Calculated values of electron affinity, band gap and ionisation energy are given below for 13 films with (010) faces. All calculations used HSE06@PBE and were run in GPAW 26.7.0. The crystal structures were relaxed beforehand with PBE.

| crystal | crystal structure | film | electron affinity (eV) | band gap (eV) | ionisation energy (eV) |
|---|---|---|---|---|---|
| Al2O3(010) | Pnnm | 9.7 Å | 3.903 | 4.91 | 8.81 |
| BaCl2(010) | Pnma | 9.4 Å | 1.517 | 6.34 | 7.86 |
| Ga2InN3(010) | Imm2 | 5.0 Å | 4.756 | 1.92 | 6.67 |
| Li2ZrO3(010) | C2/c | 13.6 Å | 1.801 | 4.84 | 6.64 |
| MgZnO2(010) | C2/m | 6.1 Å | 3.674 | 2.67 | 6.35 |
| Al2GaInP4(010) | Cm | 4.0 Å | 3.447 | 2.80 | 6.25 |
| Zn3CdHg2Se6(010) | Cm | 6.3 Å | 4.190 | 2.06 | 6.25 |
| AlGa3As2P2(010) | Cm | 4.0 Å | 3.422 | 2.52 | 5.95 |
| Al6As5P(010) | Cm | 6.0 Å | 4.819 | 1.03 | 5.85 |
| YAl3N4(010) | Cm | 4.9 Å | 2.540 | 2.61 | 5.15 |
| ZrO2(010) | – | 8 Å, Zr at the surface | 1.346 | 3.57 | 4.91 |
| ZnSb(010) | Pbca | 11.7 Å | 3.924 | 0.82 | 4.72 |
| Ba6SiGeI4(010) | Fdd2 | 3.6 Å | 1.840 | 0.97 | 2.81 |

There is a general tendency for the band gap to be larger where the ionisation energy is higher. Ga2InN3(010) and ZrO2(010) are an exception: the ionisation energy of Ga2InN3(010) is higher (6.67 eV against 4.91 eV), but its band gap of 1.92 eV is smaller than that of ZrO2(010) (3.57 eV).

The ionisation energy hardly differs between Ga2InN3(010) and Li2ZrO3(010) (6.67 eV, 6.64 eV), whereas the band gap does (1.92 eV, 4.84 eV). The ionisation energy ranges from 2.81 eV for Ba6SiGeI4(010) to 8.81 eV for Al2O3(010).